Calculated volume per atom, density of states near the Fermi level and lattice parameter c of crystals of space group P4/m that contain aluminium

For 6 crystals of space group P4/m that contain aluminium, the volume per atom, density of states near the Fermi level and lattice parameter c were calculated with PBEsol. The calculations were performed with Quantum ESPRESSO, and the results are collected in the table.

| crystal | volume per atom (Å³) | DOS within 0.2 eV of the Fermi level (states/eV per atom) | c (Å) |
|---|---|---|---|
| Ta2Al3 | 16.031 | 0.447 | 4.073 |
| Al5PtRh4 | 13.380 | 0.269 | 3.162 |
| Al5Rh4Ru | 13.105 | 0.159 | 2.979 |
| Al5Rh4Ir | 13.180 | 0.269 | 2.977 |
| Al5NiRh4 | 12.892 | 0.410 | 2.955 |
| Al5CoRh4 | 12.775 | 0.303 | 2.953 |

Of the crystals listed, Ta2Al3 has the largest lattice parameter c (4.073 Å) and Al5CoRh4 the smallest lattice parameter c (2.953 Å). Where the volume per atom is larger, the lattice parameter c is mostly larger too. One deviation from the trend is found when Al5Rh4Ir is compared with Al5Rh4Ru: with a larger volume per atom (13.180 Å³ against 13.105 Å³), Al5Rh4Ir nevertheless has a lattice parameter c that is smaller (2.977 Å against 2.979 Å).